Calculated outward shift of the neighbours and maximum shift of a host atom of point defects in crystals that contain silicon

Each row holds one of 15 point defects in crystals that contain silicon, together with its outward shift of the neighbours and maximum shift of a host atom. The values come from Tersoff calculations run in LAMMPS.

| crystal | crystal structure | defect | mean outward shift of neighbours (Å) | max. shift of a host atom (Å) |
|---|---|---|---|---|
| Si5Ge | P-3m1 | Ge-on-Si antisite (site 1 of 5), cell of 48 atoms | 0.03 | 0.038 |
| Si7Ge | Cm | Ge-on-Si antisite (site 3 of 7), cell of 32 atoms | 0.03 | 0.035 |
| SiO2 | P3_221 | O vacancy, cell of 26 atoms | −0.32 | 0.540 |
| SiGe9 | R3m | Si-on-Ge antisite (site 2 of 9), cell of 30 atoms | −0.03 | 0.035 |
| SiGe | P3m1 | Si vacancy (site 3 of 4), cell of 31 atoms | 0.14 | 0.184 |
| Si7C | P-43m | Si-on-C antisite, cell of 32 atoms | 0.38 | 0.377 |
| SiC | P3m1 | C vacancy (site 2 of 5), cell of 39 atoms | −0.11 | 0.357 |
| Si3Ge | R3m | Si vacancy (next to 3 Ge and 1 Si), cell of 27 atoms | 0.15 | 0.241 |
| SiGe3 | P-4m2 | Ge vacancy (next to 4 Ge), cell of 31 atoms | 0.12 | 0.122 |
| Si2Ge | C2/m | Ge-on-Si antisite (site 4 of 4), cell of 24 atoms | 0.03 | 0.035 |
| Si | R-3 | Si vacancy (site 1 of 2), cell of 31 atoms | 0.28 | 0.562 |
| Si15Ge | Cm | Si vacancy (site 12 of 15), cell of 47 atoms | −0.24 | 0.716 |
| Si3Ge5 | R3m | Si vacancy (site 5 of 6), cell of 47 atoms | −0.45 | 1.154 |
| SiGe7 | Cm | Ge-on-Si antisite, cell of 32 atoms | 0.03 | 0.035 |
| SiGe2 | P3m1 | Si vacancy (site 2 of 2), cell of 23 atoms | 0.13 | 0.157 |

In this table, outward shift of the neighbours and maximum shift of a host atom show no clear relation. Of all entries, the Si-on-C antisite in Si7C has the largest outward shift of the neighbours (0.38 Å) and the Si vacancy in Si3Ge5 the smallest (−0.45 Å).